# Calculated mean nearest-neighbour distance, density and formation energy, crystals of space group Amm2 that contain germanium

For 20 crystals of space group Amm2 that contain germanium, the mean nearest-neighbour distance, density and formation energy were calculated with PBE using VASP 6.6.1. The results are tabulated below. The column for mean atomic mass came from the chemical formula alone, not from any calculation.

```
crystal       mean nearest-neighbour distance (Å)  density (g/cm³)  mean atomic mass (u)  formation energy (eV/atom)
Si4GeC3                                     1.965              3.6                  27.6                        0.20
TiGeO3                                      1.860              4.4                  33.7                       −2.20
ZrTiGe2O6                                   1.942              4.6                  38.0                       −2.24
ZrGeO3                                      1.958              4.8                  42.4                       −2.35
MgCd2GeO4                                   2.039              5.5                  48.2                       −1.32
V2SiGe3                                     2.630              6.7                  58.0                       −0.18
HfGeO3                                      1.964              7.0                  59.8                       −2.43
Mn3Ni3Ge2                                   2.509              8.4                  60.8                       −0.13
Si8GeSn6C                                   2.371              4.4                  63.8                        0.27
TaSi3Ge4                                    2.446              5.0                  69.5                        0.38
Ti3CoPd2Ge3                                 2.495              7.7                  70.4                       −0.64
ZrTiGe2                                     2.670              6.6                  71.1                       −0.52
Si3Ge4Pb                                    2.462              5.0                  72.7                        0.16
Zr2ZnNi2Ge                                  2.608              7.8                  73.0                       −0.47
Mo2SiGe3                                    2.662              8.1                  73.0                       −0.20
ZrHfCo4SiGe3                                2.394              8.7                  75.1                       −0.53
Mn3Ru3Ge2                                   2.567              9.5                  76.7                       −0.03
NbWSi2Ge2                                   2.684              8.8                  79.7                       −0.24
Zr3CoPd2Ge3                                 2.579              8.4                  84.8                       −0.79
W2SiGe3                                     2.672             11.3                 102.3                        0.00
```

Crystals with a larger mean nearest-neighbour distance mostly had a higher mean atomic mass as well. Against this tendency, the mean atomic mass of V2SiGe3 (58.0 u) was lower than that of ZrHfCo4SiGe3 (75.1 u), even though V2SiGe3 had the larger mean nearest-neighbour distance (2.630 Å against 2.394 Å). ZrTiGe2 and Mn3Ru3Ge2 also went against the trend. ZrTiGe2 had the larger mean nearest-neighbour distance of the two (2.670 Å against 2.567 Å), but its mean atomic mass was lower, at 71.1 u against 76.7 u for Mn3Ru3Ge2.

Some of these crystals exist only on paper. Calculations of this kind gave no indication whether all of them can be made.